Below you'll find density of states near the Fermi level, distance to the site's neighbours and substitution energy for 10 niobium-doped crystals. These are calculated values. I used the unnamed code with rVV10.

\begin{tabular}{lrrrrr}
\hline
crystal & crystal structure & defect & DOS within 0.4 eV of the Fermi level (states/eV per atom) & mean distance to neighbours (Å) & substitution energy (eV) \\
\hline
Hf5Te3Se7 & P3m1 & Nb-doped, cell of 45 atoms & 0.294 & 2.7704 & 1.6 \\
Hf3Te2S4 & P3m1 & Nb-doped, cell of 36 atoms & 0.318 & 2.5599 & 2.2 \\
TaWO4 & P-6m2 & Nb-doped, cell of 24 atoms & 0.335 & 2.1047 & 0.1 \\
HfTe2 & CdI2 type & Nb-doped, cell of 27 atoms & 0.367 & 2.8773 & 1.5 \\
TiS2 & CdI2 type & Nb-doped, cell of 27 atoms & 0.368 & 2.4792 & 0.9 \\
VPt3S8 & P-3m1 & Nb-doped, cell of 36 atoms & 0.414 & 2.5095 & -0.8 \\
TiSe2 & R-3m & Nb-doped, cell of 36 atoms & 0.422 & 2.6206 & 1.0 \\
TaS2 & R-3m & Nb-doped, cell of 24 atoms & 0.487 & 2.5105 & 0.0 \\
Ta2W2TeS7 & P3m1 & Nb-doped, cell of 48 atoms & 0.499 & 2.6285 & -0.9 \\
TaSe2 & P-6m2 & Nb-doped, cell of 36 atoms & 0.699 & 2.6415 & -0.2 \\
\hline
\end{tabular}

Crystals with a higher substitution energy mostly have a lower density of states near the Fermi level. It's a tendency, not a rule. Nb-doped TaWO4 and Nb-doped TiSe2 are a counterexample. With 1.0 eV against 0.1 eV, Nb-doped TiSe2 has the higher substitution energy. But its density of states near the Fermi level is higher: 0.422 states/eV per atom, against 0.335 states/eV per atom for Nb-doped TaWO4.

There is a further exception in Nb-doped TaS2 and Nb-doped VPt3S8. Nb-doped TaS2 has the higher substitution energy (0.0 eV against −0.8 eV), but its density of states near the Fermi level of 0.487 states/eV per atom is higher than the 0.414 states/eV per atom of Nb-doped VPt3S8. Group the crystals by whether they contain tantalum. The 4 that do have a mean density of states near the Fermi level of 0.505 states/eV per atom. The others come to 0.364 states/eV per atom. All defects here are neutral, and the energies refer to exchange of atoms with the pure elements.